**Nitrogen vacancies: maximum shift of a host atom and defect formation energy**

We start with a table of 19 nitrogen vacancies. Its columns show the maximum shift of a host atom and defect formation energy, each calculated with SevenNet 0.13.0 at the SevenNet-0 level.

\begin{tabular}{lrrrr}
\hline
crystal & crystal structure & defect & max. shift of a host atom (Å) & defect formation energy (eV) \\
\hline
Sc3AlIn3N7 & Cm & N vacancy (next to 2 Al, 3 In and 1 Sc), cell of 27 atoms & 0.47 & 2.1 \\
Si2GeN4 & P2\_1/m & N vacancy (site 2 of 4), cell of 27 atoms & 0.35 & 4.1 \\
InAlN2 & P3m1 & N vacancy (next to 3 Al and 1 In), +1.5\% biaxial strain in the (0001) plane, cell of 35 atoms & 0.34 & 3.4 \\
AlIn5N6 & P3m1 & N vacancy (site 6 of 6), cell of 35 atoms & 0.33 & 2.0 \\
AlIn2N3 & Cm & N vacancy (site 2 of 6), cell of 35 atoms & 0.33 & 2.6 \\
AlGaIn4N6 & P3m1 & N vacancy (site 4 of 6), cell of 35 atoms & 0.30 & 1.8 \\
Sc8Al2GaInN12 & P-1 & N vacancy (site 1 of 6), cell of 23 atoms & 0.26 & 2.6 \\
LiSiNO & Pca2\_1 & N vacancy, cell of 31 atoms & 0.23 & 5.1 \\
Y2Sc3N5 & C2/m & N vacancy (next to 3 Sc and 3 Y), cell of 29 atoms & 0.20 & 3.8 \\
Ga3InN4 & P3m1 & N vacancy (site 2 of 4), cell of 31 atoms & 0.20 & 3.8 \\
Al3GaIn2N6 & P3m1 & N vacancy (site 6 of 6), cell of 35 atoms & 0.17 & 1.0 \\
ScN & rock salt & N vacancy, cell of 53 atoms & 0.15 & -0.8 \\
Sc3InN4 & R-3m & N vacancy (next to 6 Sc), cell of 31 atoms & 0.09 & 3.9 \\
TiN & Immm & N vacancy, +1\% biaxial strain in the (110) plane, cell of 31 atoms & 0.09 & 2.7 \\
Ti2Nb2CN3 & Cmmm & N vacancy (next to 2 Nb and 4 Ti), cell of 31 atoms & 0.08 & 2.0 \\
TiMoN & P3m1 & N vacancy, cell of 26 atoms & 0.08 & 2.7 \\
WMo3N4 & P-3m1 & N vacancy (next to 3 Mo and 3 W), cell of 31 atoms & 0.07 & 1.2 \\
ZrHf2CN2 & I4/mmm & N vacancy, cell of 29 atoms & 0.05 & 3.6 \\
TaN & WC type & N vacancy, −2.4\% biaxial strain in the (0001) plane, cell of 35 atoms & 0.02 & 3.3 \\
\hline
\end{tabular}

Sorting the table by defect formation energy does not put the maximum shift of a host atom into any recognisable order. The defect formation energy ranges from -0.8 eV for the N vacancy in ScN up to 5.1 eV for the N vacancy in LiSiNO.

The defect energies are for neutral defects, with atoms exchanged with the pure elements.